## Crystals that contain cobalt compared by densities of states near the Fermi level

For 7 crystals that contain cobalt, the table gives densities of states near the Fermi level. The values come from HISS calculations that I run in the unnamed plane-wave code. I relaxed the crystal structures beforehand with r2SCAN, a different method from the one behind these values. No calculation goes into the mean atomic mass. The formula fixes it.

| crystal | structure | DOS within 0.2 eV of the Fermi level (states/eV per atom) | mean atomic mass (u) |
|---|---|---|---|
| CaCo2Ge2 | I4/mmm | 0.20 | 60.6 |
| TaAlCo2 | Heusler | 0.23 | 81.4 |
| FeCo4Ni4 | I4/mmm | 0.29 | 58.5 |
| CoS | NiAs type | 0.33 | 45.5 |
| In3CoNi2 | Cmmm | 0.35 | 86.8 |
| CoRu2 | P-62m | 0.70 | 87.0 |
| Ta8Co | I4/mmm | 0.72 | 167.4 |

Ta8Co has the highest density of states near the Fermi level in the table, 0.72 states/eV per atom, and CaCo2Ge2 the lowest, 0.20 states/eV per atom. The density of states near the Fermi level and the mean atomic mass mostly go together. A higher density of states near the Fermi level usually comes with a higher mean atomic mass. Compare CoS with CaCo2Ge2. The density of states near the Fermi level is 0.33 states/eV per atom for CoS and 0.20 states/eV per atom for CaCo2Ge2. The mean atomic mass is 45.5 u and 60.6 u. So CoS has the higher density of states near the Fermi level and yet the lower mean atomic mass.